The table lists the maximum gap near the Fermi level, outward shift of the neighbours and defect formation energy of 7 point defects in crystals that contain tin, calculated with LDA in VASP 6.6.1.

| crystal | crystal structure | defect | max. gap near the Fermi level (eV) | mean outward shift of neighbours (Å) | defect formation energy (eV) |
|---|---|---|---|---|---|
| MgSn2O4 | Imma | Sn-on-Mg antisite, cell of 28 atoms | 0.86 | 0.291 | 3.705 |
| MgZnSn2O6 | R3 | Zn-on-Sn antisite (site 2 of 2), cell of 40 atoms | 1.98 | -0.013 | 4.515 |
| Sn3Se5S | P3m1 | S-on-Se antisite (site 2 of 5), cell of 36 atoms | 0.35 | -0.023 | -0.284 |
| SiGeSn2O8 | Cmm2 | O vacancy (site 3 of 4), cell of 23 atoms | 1.48 | -0.066 | 4.469 |
| RbKSn2O3 | R-3m | K-on-Rb antisite, cell of 28 atoms | 0.86 | -0.074 | -0.040 |
| NaSnP | P6_3mc | Sn-on-Na antisite, cell of 24 atoms | 0.43 | -0.084 | 1.511 |
| Cs2SnCl6 | Fm-3m | Sn vacancy, cell of 35 atoms | 1.16 | -0.229 | 8.801 |

The defect formation energy and the maximum gap near the Fermi level mostly rise together across the table. One exception is the Sn-on-Na antisite in NaSnP. It has a higher defect formation energy than the K-on-Rb antisite in RbKSn2O3, 1.511 eV against -0.040 eV, but a smaller maximum gap near the Fermi level, 0.43 eV against 0.86 eV.

Crystals that contain oxygen, 4 in number, average 1.29 eV in maximum gap near the Fermi level. The remaining ones average 0.65 eV. At 1.98 eV, the maximum gap near the Fermi level of the Zn-on-Sn antisite in MgZnSn2O6 is the largest in the table. That of the S-on-Se antisite in Sn3Se5S, at 0.35 eV, is the smallest. Energies are for neutral defects and refer to the pure elements as the source and sink of atoms.